The lattice parameter c and band gap reported here for 7 crystals of space group R3m that contain fluorine are calculated values. They were obtained with Quantum ESPRESSO 7.5, using LDA. Unlike the other columns, the mean atomic mass is not obtained from the calculations but from the formula of each crystal.

<table>
<tr><th>crystal</th><th>mean atomic mass (u)</th><th>c (Å)</th><th>band gap (eV)</th></tr>
<tr><td>CaHfO2F2</td><td>48.09</td><td>18.044</td><td>5.491</td></tr>
<tr><td>Rb2In2Br3F3</td><td>69.73</td><td>16.638</td><td>2.260</td></tr>
<tr><td>Cs2Al2Br3F3</td><td>61.65</td><td>16.505</td><td>2.446</td></tr>
<tr><td>Cs2Tl2Br3F3</td><td>97.13</td><td>17.489</td><td>1.869</td></tr>
<tr><td>Cs2In2Br3F3</td><td>79.22</td><td>17.254</td><td>2.334</td></tr>
<tr><td>Cs2Ga2Br3F3</td><td>70.20</td><td>16.584</td><td>2.645</td></tr>
<tr><td>CsRbIn2Br3F3</td><td>74.47</td><td>16.835</td><td>2.298</td></tr>
</table>

The lattice parameter c ranges from 16.505 Å for Cs2Al2Br3F3 to 18.044 Å for CaHfO2F2. For the crystals in the table, the mean atomic mass gives no clear indication of the lattice parameter c. A monotonic increase of the lattice parameter c is found down the group in the series Cs2Al2Br3F3 16.505 Å, Cs2Ga2Br3F3 16.584 Å, Cs2In2Br3F3 17.254 Å, Cs2Tl2Br3F3 17.489 Å.